Below are 16 crystals of space group P4/mmm with their density of states near the Fermi level, minimum optical phonon frequency and Poisson's ratio. All values were calculated with r2SCAN using the unnamed plane-wave code.

```
crystal    DOS within 0.2 eV of the Fermi level (states/eV per atom)  min. optical phonon at Γ (cm⁻¹)  Poisson's ratio
Cu2PtW                                                         1.046                             56.2             0.42
Nb2CuRu                                                        0.749                             92.4             0.39
Ta2PtW                                                         0.733                             42.8             0.35
Al5RhMo2                                                       0.701                             99.8             0.31
FeNiPd2                                                        0.624                            131.9             0.32
Al6CuW                                                         0.580                             52.4             0.39
BaHfZn2                                                        0.531                             63.6             0.27
TiVC2                                                          0.408                            281.0             0.21
HfNbCN                                                         0.352                            171.6             0.23
GaInS2                                                         0.338                             41.7             0.32
Al2CuRu                                                        0.280                            147.8             0.26
Hf2TaNbC4                                                      0.258                            117.3             0.20
HfTaC2                                                         0.251                            159.8             0.21
Li2MgBi                                                        0.210                            124.3             0.16
ZnCdSn2O4                                                      0.168                           −363.2             0.37
HfTi3C4                                                        0.137                            151.3             0.20
```

The Poisson's ratio of Cu2PtW is the highest in the table, at 0.42, and that of Li2MgBi the lowest, at 0.16. As a tendency, a higher minimum optical phonon frequency goes with a lower Poisson's ratio.

HfNbCN and Li2MgBi run against this: HfNbCN has the higher minimum optical phonon frequency (171.6 cm⁻¹ against 124.3 cm⁻¹), yet its Poisson's ratio is higher, 0.23 against 0.16. Of the entries, 3 contain tungsten. Their mean Poisson's ratio is 0.39, compared with 0.27 for the others. Phonon frequencies listed as negative are imaginary. Where they occur, the structure is not stable in this form.